For 13 crystals that contain hydrogen, the band gap, longitudinal speed of sound and elastic constant C44 were calculated with PBEsol using VASP, and the results are collected in the table below.

```
crystal,band gap (eV),longitudinal speed of sound (km/s),C44 (GPa)
Sc3GaH12 (R-3m),1.0,4.982,1.7
CdAgHCO3 (P-6m2),1.6,4.179,5.6
Cs2PtH6 (Fm-3m),3.8,2.208,5.7
CsH (CsCl type),2.5,2.662,7.2
Mg3H2Cl4 (I4/mmm),3.7,5.014,8.7
KHF2 (I4/mcm),7.1,4.493,11.1
K2CaH4 (I4/mmm),3.2,5.154,13.0
AgH (wurtzite),0.8,3.905,23.4
CaGaGeH (P3m1),0.3,5.025,39.4
BaGaSiH (P3m1),0.4,4.709,45.6
MgZnFeH6 (F-43m),1.9,6.255,48.3
CaLiH3 (cubic perovskite),1.1,8.374,51.8
AlH3 (R-3c),2.4,8.085,57.8
```

- The elastic constant C44 ranges from 1.7 GPa for Sc3GaH12 to 57.8 GPa for AlH3.
- On the whole, the longitudinal speed of sound is higher where the elastic constant C44 is higher.
- The tendency does not hold for AgH and Sc3GaH12. The elastic constant C44 is 23.4 GPa for AgH and 1.7 GPa for Sc3GaH12, but the longitudinal speed of sound of AgH, 3.905 km/s, is lower than the 4.982 km/s of Sc3GaH12.
- Another case of this kind concerns BaGaSiH and K2CaH4. Of the two, BaGaSiH has the higher elastic constant C44, 45.6 GPa as opposed to 13.0 GPa, whereas its longitudinal speed of sound is lower: 4.709 km/s against 5.154 km/s for K2CaH4.

It should be borne in mind that these calculations cannot show whether every crystal considered here can be made. Some are known only as hypothetical structures.